## Crystals that contain titanium: maximum zone-centre phonon frequency without LO shift, mean nearest-neighbour distance and bulk modulus

This table gives calculated values of the maximum zone-centre phonon frequency without LO shift, mean nearest-neighbour distance and bulk modulus for 6 crystals that contain titanium. All calculations were carried out with SevenNet-0 in SevenNet 0.13.0.

| crystal | max. phonon at Γ, no LO shift (cm⁻¹) | mean nearest-neighbour distance (Å) | bulk modulus (GPa) |
|---|---|---|---|
| TiNbO4 (Imm2) | 602 | 1.9169 | 91.9 |
| TiFe2BiO6 (R3) | 579 | 2.0015 | 111.6 |
| HfTiAsC (P4/mmm) | 415 | 2.4438 | 191.8 |
| Ti2CoPtSi2 (P2_1/m) | 379 | 2.4194 | 180.2 |
| Ti3Co3SiGe2 (P-6) | 354 | 2.4234 | 170.1 |
| TiNbRhMo (F-43m) | 138 | 2.7447 | 207.8 |

At the top of the range for bulk modulus is TiNbRhMo, with 207.8 GPa. At the bottom is TiNbO4, with 91.9 GPa. The mean nearest-neighbour distance and the bulk modulus broadly move together. A crystal with a larger mean nearest-neighbour distance will usually have a higher bulk modulus, though not always. Compare Ti3Co3SiGe2 with Ti2CoPtSi2: Ti3Co3SiGe2 has the larger mean nearest-neighbour distance (2.4234 Å against 2.4194 Å) but the lower bulk modulus (170.1 GPa against 180.2 GPa).